## Formation energy and birefringence of selected crystals of space group P6_3mc

Below, 10 crystals of space group P6_3mc with their formation energy and birefringence, each value calculated at the PBEsol level in the unnamed plane-wave code.

```
crystal  formation energy (eV/atom)  birefringence, extraordinary less ordinary index
CuSeCN                       0.3009                                             0.444
CuCSN                        0.1623                                             0.587
SiC                         -0.2742                                             0.058
ZnS                         -0.8292                                             0.013
Al2GaN3                     -1.1714                                             0.043
GeSnO4                      -1.3693                                             0.000
YGaCO                       -1.3894                                            -0.352
YAlCO                       -1.6912                                            -0.383
TiGeO4                      -2.3279                                             0.003
HfGeO4                      -2.4388                                             0.002
```

The highest birefringence in the table belongs to CuCSN (0.587), the lowest to YAlCO (-0.383). Sorting by formation energy roughly sorts by birefringence as well, with a higher formation energy usually meaning a higher birefringence. The tendency breaks for GeSnO4 and TiGeO4. Although the formation energy of GeSnO4 (-1.3693 eV/atom) is higher than that of TiGeO4 (-2.3279 eV/atom), the birefringence of GeSnO4 (0.000) is lower than that of TiGeO4 (0.003). Mean birefringence: 0.358 for the 3 crystals that contain nitrogen, -0.094 for the remaining ones.